Listed here are the ionisation energy and band gap of 9 films with (010) faces. Each value was computed with PBEsol in VASP 6.6.1.

```
crystal	crystal structure	film	ionisation energy (eV)	band gap (eV)
CaSc2ZrO6(010)	P2_1/c	7.7 Å	6.177	3.7
TiSnO4(010)	Cmmm	13.3 Å	7.330	1.8
SiSn(010)	Cm	4.2 Å, H-capped	4.925	1.8
Al3GaP4(010)	Cm	9.6 Å	5.716	1.7
MgSnO2(010)	P2_1/m	5.3 Å	4.517	1.5
Sb4Te5Se(010)	Cm	8.5 Å	4.866	0.8
Al4SbAs2P(010)	Cm	10.2 Å	5.234	0.6
Pb7Se2S5(010)	C2/m	8.5 Å	4.433	0.5
CuBiS2(010)	Pnma	7.8 Å	4.906	0.5
```

Most pairs of crystals follow one pattern. The one with the higher ionisation energy also has the larger band gap. This does not hold for Al4SbAs2P(010) and MgSnO2(010). Al4SbAs2P(010) has the higher ionisation energy of the two, 5.234 eV against 4.517 eV. Its band gap of 0.6 eV is smaller than the 1.5 eV of MgSnO2(010). The ionisation energy of SiSn(010) (4.925 eV) is close to that of CuBiS2(010) (4.906 eV). The band gap, though, is 1.8 eV for SiSn(010) and 0.5 eV for CuBiS2(010).